**Formation energy and mean nearest-neighbour distance of crystals that contain nitrogen**

Using PET-OMat-S+D3(BJ) in UPET 0.3.1, formation energy and mean nearest-neighbour distance were calculated for 10 crystals that contain nitrogen, and the table gives the results. Unlike the other columns, the mean atomic mass comes from the formula, not from the calculations.

| crystal | mean atomic mass (u) | formation energy (eV/atom) | mean nearest-neighbour distance (Å) |
|---|---|---|---|
| AlB5P3N3 (C2) | 18.0 | -0.3434 | 1.6071 |
| H2C9S2Br2N2 (P-1) | 21.3 | 0.0755 | 1.4016 |
| Si2GeN4 (Pm) | 26.4 | -0.9045 | 1.7482 |
| Sc3GaN4 (C2/m) | 32.6 | -1.6093 | 2.1696 |
| YScAlN3 (Imm2) | 33.8 | -1.6237 | 2.1503 |
| Y2Sc2AlGaN6 (C2) | 37.4 | -1.4715 | 2.1720 |
| Sc3InN4 (C2/m) | 38.2 | -1.5405 | 2.2280 |
| ZrHfSi2Ge2N8 (Pm) | 41.7 | -0.8815 | 1.8215 |
| GdScAlN3 (Imm2) | 45.2 | -1.5487 | 2.1521 |
| Y3Sc2InN6 (P3m1) | 46.3 | -1.6203 | 2.3377 |

With 2.3377 Å, Y3Sc2InN6 has the largest mean nearest-neighbour distance in the table, while H2C9S2Br2N2 has the smallest, 1.4016 Å. Crystals with a larger mean nearest-neighbour distance mostly have a higher mean atomic mass as well, though not without exceptions. Compare Sc3GaN4 with ZrHfSi2Ge2N8: Sc3GaN4 has the larger mean nearest-neighbour distance, 2.1696 Å against 1.8215 Å, and still its mean atomic mass (32.6 u) is lower than that of ZrHfSi2Ge2N8 (41.7 u). The mean nearest-neighbour distance hardly separates YScAlN3 (2.1503 Å) from GdScAlN3 (2.1521 Å). Their mean atomic mass, however, does: 33.8 u for YScAlN3 and 45.2 u for GdScAlN3.